### Density, band gap and volume per atom of crystals that contain sulfur

The table holds density, band gap and volume per atom for 11 crystals that contain sulfur. The values come from r2SCAN calculations run in VASP 6.6.1.

| crystal | structure | density (g/cm³) | band gap (eV) | volume per atom (Å³) |
|---|---|---|---|---|
| Sn3Pb3Te5S | Pmmm | 7.0 | 0.000 | 32.4 |
| Na4Ag4Te2SeS | I4mm | 5.3 | 0.650 | 23.1 |
| CaYSbS | P4/mmm | 4.3 | 0.000 | 27.2 |
| Sn5Te2S3 | I4/mmm | 5.7 | 0.000 | 27.7 |
| Mg2Cd3TeS4 | I-4m2 | 4.1 | 1.333 | 26.0 |
| MnZnS2 | P3m1 | 3.7 | 1.357 | 20.9 |
| Hg3TeSeS | Imm2 | 7.7 | 0.000 | 30.3 |
| Hf2SN2 | Immm | 8.4 | 2.507 | 16.4 |
| CdPb3Te2S2 | R-3m | 7.6 | 0.928 | 28.9 |
| Pb4TeSe2S | Pmmm | 8.0 | 0.417 | 29.9 |
| BeAg2SiS4 | P1 | 4.1 | 2.158 | 19.2 |

The mean band gap is 0.475 eV among the 7 crystals that contain tellurium and 1.506 eV among the rest. Volume per atom and band gap tend to move in opposite directions in this table. The tendency fails for Pb4TeSe2S and CaYSbS. Although Pb4TeSe2S has the larger volume per atom (29.9 Å³ against 27.2 Å³), its band gap is larger (0.417 eV against 0.000 eV).